Point defects in crystals that contain oxygen and their calculated maximum atomic spin moment and gap between filled and empty levels

This table covers 7 point defects in crystals that contain oxygen. For each crystal it gives the maximum atomic spin moment and gap between filled and empty levels. The values come from calculations with r2SCAN, run in VASP.

| crystal | crystal structure | defect | max. spin moment of an atom (μB) | gap between filled and empty levels (eV) |
|---|---|---|---|---|
| MgO2 | Pa-3 | 12.5% B | 0.3 | 1.293 |
| TaInO4 | P2/c | In vacancy, cell of 23 atoms | 0.6 | 0.845 |
| BPO4 | I-4 | Hg-doped, cell of 48 atoms | 0.2 | 0.587 |
| LiVMnO4 | Cmcm | 4.17% N | 4.4 | 0.385 |
| SnSe2O6 | Pa-3 | Al-doped, cell of 36 atoms | 0.1 | 0.000 |
| Ba2ZrSnO6 | Fm-3m | Al-doped, cell of 40 atoms | 0.1 | 0.000 |
| MgGa2O4 | Imma | Zn-doped, cell of 56 atoms | 0.1 | 0.000 |

In most cases, the crystal with the larger maximum atomic spin moment also has the larger gap between filled and empty levels. LiVMnO4 with 4.17% N and MgO2 with 12.5% B form an exception. LiVMnO4 with 4.17% N has the larger maximum atomic spin moment of the two, with 4.4 μB against 0.3 μB. Its gap between filled and empty levels, however, is smaller, with 0.385 eV against 1.293 eV.